# Calculated band gap and mean nearest-neighbour distance of films with (111) faces that contain potassium

The table below gives the band gap and mean nearest-neighbour distance of 6 films with (111) faces that contain potassium, calculated with PBE in VASP.

| crystal | crystal structure | film | band gap (eV) | mean nearest-neighbour distance (Å) |
|---|---|---|---|---|
| CsK3(111) | – | 12 Å, Cs at the surface | 0.000 | 4.54 |
| K(111) | bcc | 16.6 Å | 0.000 | 4.47 |
| K3Na(111) | – | 12 Å, Na at the surface | 0.000 | 4.19 |
| K3In(111) | – | 12 Å, In at the surface | 0.000 | 3.92 |
| K2S(111) | antifluorite | 17.2 Å | 2.078 | 3.23 |
| K2PtBr6(111) | Fm-3m | 12.2 Å | 1.363 | 2.74 |

Crystals with a larger mean nearest-neighbour distance tend, on the whole, to have a smaller band gap. An exception can be seen in K2S(111), whose mean nearest-neighbour distance (3.23 Å) is larger than that of K2PtBr6(111) (2.74 Å), while its band gap (2.078 eV) is larger than that of K2PtBr6(111) (1.363 eV). The mean nearest-neighbour distance ranges from 2.74 Å for K2PtBr6(111) to 4.54 Å for CsK3(111).